Crystals of two elements, density and volume per atom

Below are density and volume per atom for 14 crystals of two elements. The values were computed with PBEsol, using SIESTA. The column of mean atomic mass follows directly from each formula.

```
crystal               density (g/cm³)  volume per atom (Å³)  mean atomic mass (u)
Ti8C5 (R-3m)                     4.66                12.130                    34
LiN3 (C2/m)                      1.87                10.894                    12
AlCu (P-1)                       5.46                13.757                    45
Ni3O4 (Fd-3m)                    6.20                 9.180                    34
Cd2Pt (antifluorite)            10.98                21.169                   140
Rh3Te4 (C2/m)                    8.82                22.029                   117
BaPb3 (Cu3Au type)               9.70                32.469                   190
Cu2O (Pn-3m)                     6.24                12.685                    48
Ta2S5 (I4/mmm)                   3.73                33.224                    75
BaGa5 (P6/mmm)                   6.14                21.915                    81
RuGe (P2_13)                    10.14                14.224                    87
Si5C (C2/m)                      2.54                16.597                    25
BaH2 (Pnma)                      4.34                17.787                    46
AgAu (Pmma)                     14.85                17.040                   152
```

Crystals with a higher mean atomic mass mostly have a larger volume per atom as well. Against the tendency: mean atomic mass 152 u for AgAu and 75 u for Ta2S5, volume per atom 17.040 Å³ and 33.224 Å³. The volume per atom of AgAu is thus smaller despite its higher mean atomic mass.

Volume per atom: maximum 33.224 Å³ (Ta2S5), minimum 9.180 Å³ (Ni3O4). Mean volume per atom: 24.057 Å³ for the 3 crystals that contain barium, 16.630 Å³ for the rest.